We computed the formation energy and maximum atomic spin moment of 14 crystals of space group C2/m with PBE+U in VASP. The values are listed below. No calculation is needed for the mean atomic mass, which follows from the formula.

| crystal | mean atomic mass (u) | formation energy (eV/atom) | max. spin moment of an atom (μB) |
|---|---|---|---|
| Li4V3SbO8 | 26.9 | -2.23 | 1.94 |
| V2O3F | 28.1 | -2.67 | 1.91 |
| Ga2Co2SiO8 | 31.8 | -2.03 | 0.00 |
| Li3VCd2O6 | 32.7 | -1.96 | 0.00 |
| NiMoO4 | 36.4 | -1.82 | 1.79 |
| V2Cd2O7 | 39.9 | -2.08 | 0.00 |
| Ni2Ag2F7 | 42.4 | -1.89 | 1.84 |
| Cs2K2Fe3O6 | 46.7 | -1.60 | 3.69 |
| V2CrAg3O6 | 47.8 | -1.74 | 2.94 |
| Mn4Pb2O9F2 | 48.0 | -1.86 | 3.23 |
| K2Ta4V2O13 | 52.9 | -2.98 | 2.62 |
| Fe3Bi2SbO9 | 56.7 | -1.67 | 4.24 |
| CsRb2FeO3 | 58.2 | -1.58 | 4.13 |
| VWBiO6 | 60.0 | -2.07 | 1.94 |

For the 3 crystals that contain iron, the mean maximum atomic spin moment comes to 4.02 μB. The other crystals give a mean of 1.66 μB. Looking down the table, one sees that the maximum atomic spin moment mostly follows the mean atomic mass: crystals with a higher mean atomic mass usually have a larger maximum atomic spin moment. The trend does not hold for V2Cd2O7 and Li4V3SbO8. Although V2Cd2O7 has the higher mean atomic mass of the two (39.9 u against 26.9 u), its maximum atomic spin moment is smaller than that of Li4V3SbO8 (0.00 μB against 1.94 μB).